The table lists the work function and density of states near the Fermi level of 6 films that contain copper, calculated with PBEsol in SIESTA 5.4.2. Before these calculations, the structures were relaxed with LDA.

```
crystal          crystal structure    film  work function (eV)  DOS within 0.2 eV of the Fermi level (states/eV per atom)
Ti2CoCu(010)                P2_1/m   7.5 Å                 3.2                                                        1.0
Ni3CuPt2(001)                 P2/m  12.5 Å                 5.4                                                        1.8
Al4CuRh(100)                  I422  11.9 Å                 4.1                                                        0.4
NiCu(10-10)                   R-3m   3.5 Å                 4.9                                                        1.4
Cu3Pt(100)                    P2/m   8.4 Å                 4.8                                                        0.5
SrCuAgSi(11-20)                R3m   8.4 Å                 3.2                                                        0.3
```

The work function mostly rose with the density of states near the Fermi level across the table. Against this, Ti2CoCu(010) had a higher density of states near the Fermi level than Al4CuRh(100) (1.0 states/eV per atom and 0.4 states/eV per atom), while its work function was smaller (3.2 eV and 4.1 eV).